For 6 crystals of space group Pbca, the table reports the maximum zone-centre phonon frequency without LO shift, lattice parameter b, lattice parameter a and band gap. These are calculated values: the unnamed code was used with r2SCAN throughout.

```
crystal,"max. phonon at Γ, no LO shift (cm⁻¹)",b (Å),a (Å),band gap (eV)
TiO2,859.81,9.189,5.13,2.736
SnO2,765.82,9.632,5.48,2.026
ZrO2,790.88,9.985,5.55,4.371
GeO2,851.64,8.787,4.98,2.928
ZnAs,260.07,7.240,5.68,0.615
SiO2,993.03,8.276,4.67,6.869
```

The maximum zone-centre phonon frequency without LO shift ranges from 260.07 cm⁻¹ for ZnAs to 993.03 cm⁻¹ for SiO2. In most cases, a crystal whose maximum zone-centre phonon frequency without LO shift is higher has a lattice parameter a that is smaller, although there are exceptions.

TiO2 and GeO2 go against this tendency. The maximum zone-centre phonon frequency without LO shift of TiO2 (859.81 cm⁻¹) is higher than that of GeO2 (851.64 cm⁻¹), yet its lattice parameter a (5.13 Å) is larger than the lattice parameter a of GeO2 (4.98 Å). Consider SiO2 993.03 cm⁻¹, GeO2 851.64 cm⁻¹, SnO2 765.82 cm⁻¹. Here a single element moves down its group, and the maximum zone-centre phonon frequency without LO shift goes down with every step.